Values of effective electron mass and minimum direct gap for 11 crystals of four elements are given below. They were calculated with VASP at the LAK level. The geometries used here come from a prior PBE relaxation. Mean atomic masses are given from the formula and are not calculation results.

<table>
<tr><th>crystal</th><th>structure</th><th>mean atomic mass (u)</th><th>electron mass (mₑ)</th><th>minimum direct gap (eV)</th></tr>
<tr><td>Sc2TaNbO8</td><td>C2</td><td>40.98</td><td>2.28</td><td>4.2</td></tr>
<tr><td>HfTiPb2O6</td><td>R3m</td><td>73.68</td><td>1.46</td><td>3.3</td></tr>
<tr><td>LaYAl2O6</td><td>R32</td><td>37.78</td><td>1.25</td><td>5.3</td></tr>
<tr><td>ScTa2AlO8</td><td>Imm2</td><td>46.82</td><td>0.99</td><td>3.4</td></tr>
<tr><td>BaZr2PbO6</td><td>P4/mmm</td><td>62.30</td><td>0.86</td><td>4.0</td></tr>
<tr><td>LiYTeSe</td><td>P3m1</td><td>75.60</td><td>0.59</td><td>2.4</td></tr>
<tr><td>AlInB2N4</td><td>R3m</td><td>27.43</td><td>0.45</td><td>1.2</td></tr>
<tr><td>Y2Sc4GaN7</td><td>R3m</td><td>37.53</td><td>0.34</td><td>1.5</td></tr>
<tr><td>YScAlN3</td><td>P3m1</td><td>33.81</td><td>0.34</td><td>2.2</td></tr>
<tr><td>Al5GaIn2N8</td><td>P3m1</td><td>34.15</td><td>0.33</td><td>1.6</td></tr>
<tr><td>SnPb2Se2S</td><td>P3m1</td><td>120.52</td><td>0.18</td><td>0.7</td></tr>
</table>

LaYAl2O6 has the largest minimum direct gap in the table, at 5.3 eV. SnPb2Se2S has the smallest, at 0.7 eV. The minimum direct gap and the effective electron mass tend to increase together in this table. BaZr2PbO6 and HfTiPb2O6 go against this tendency. BaZr2PbO6 has the larger minimum direct gap of the two (4.0 eV against 3.3 eV). Yet its effective electron mass is smaller: 0.86 mₑ against 1.46 mₑ. The 5 crystals that contain oxygen have a mean minimum direct gap of 4.0 eV. The others have a mean of 1.6 eV. The calculations say nothing about whether each crystal can be made. Some of them exist only on paper.